The table below gives the formation energy, shear modulus and Debye temperature of 15 crystals of space group R-3m, all calculated with PET-OMat-S in UPET 0.3.1.

| crystal | formation energy (eV/atom) | shear modulus (GPa) | elastic Debye temperature (K) |
|---|---|---|---|
| ScAl4Ga3N8 | -0.85 | 149.21 | 832.0 |
| YSc6N7 | -1.92 | 143.18 | 807.8 |
| Zr2Nb2CrC5 | -0.52 | 163.79 | 709.6 |
| Al2PN | -0.48 | 53.73 | 578.2 |
| Ta4Nb3C7 | -0.59 | 169.76 | 569.3 |
| Al4CoNiRu2 | -0.67 | 107.69 | 556.3 |
| Co3Rh | 0.07 | 104.05 | 473.6 |
| Sc4C3 | -0.38 | 40.42 | 472.3 |
| NiCu4 | 0.00 | 60.05 | 381.4 |
| AlCoCu2 | 0.06 | 46.84 | 370.5 |
| La2Al3Ru | -0.46 | 34.41 | 287.2 |
| Rh4PbAs | -0.05 | 26.86 | 204.2 |
| Pb2SeS | -0.56 | 24.32 | 193.7 |
| La2BiSb | -1.15 | 24.35 | 187.2 |
| Zn3In2 | 0.07 | 13.03 | 169.4 |

Crystals with a higher shear modulus mostly have a higher Debye temperature as well, though not without exceptions. An exception is Ta4Nb3C7: its shear modulus is higher than that of YSc6N7 (169.76 GPa against 143.18 GPa), yet its Debye temperature is lower (569.3 K against 807.8 K). The same kind of exception occurs for Al4CoNiRu2 and Al2PN. Although Al4CoNiRu2 has the higher shear modulus of the two (107.69 GPa against 53.73 GPa), its Debye temperature is lower: 556.3 K against 578.2 K. For the 3 crystals that contain carbon, the shear modulus averages 124.66 GPa. The remaining crystals average 65.64 GPa. The shear modulus ranges from 13.03 GPa for Zn3In2 to 169.76 GPa for Ta4Nb3C7.

Whether each of these crystals can actually be made is not something these calculations show. Some are known only on paper.